The following table gives calculated minimum direct gap and electron affinity for 7 films with (11-20) faces. The calculations used PBE as implemented in GPAW 26.7.0.

| crystal | crystal structure | film | minimum direct gap (eV) | electron affinity (eV) |
|---|---|---|---|---|
| Li2NbSbO6(11-20) | R-3 | 10.4 Å | 2.0 | 5.10 |
| GaCuS2(11-20) | P3m1 | 7.6 Å | 0.7 | 4.18 |
| ZnSiSb2(11-20) | P3m1 | 4.3 Å | 0.9 | 4.29 |
| CaCN2(11-20) | R-3m | 3.7 Å | 3.5 | 1.95 |
| AlN(11-20) | wurtzite | 6.3 Å | 2.8 | 3.05 |
| InAgS2(11-20) | R-3m | 3.8 Å | 2.7 | 3.72 |
| InP(11-20) | wurtzite | 8.4 Å | 1.4 | 3.96 |

Li2NbSbO6(11-20) shows the largest electron affinity in the table (5.10 eV), while CaCN2(11-20) shows the smallest electron affinity (1.95 eV). As the minimum direct gap increases, the electron affinity tends to decrease. Li2NbSbO6(11-20) has a larger minimum direct gap than GaCuS2(11-20) (2.0 eV against 0.7 eV), yet its electron affinity is larger, at 5.10 eV against 4.18 eV.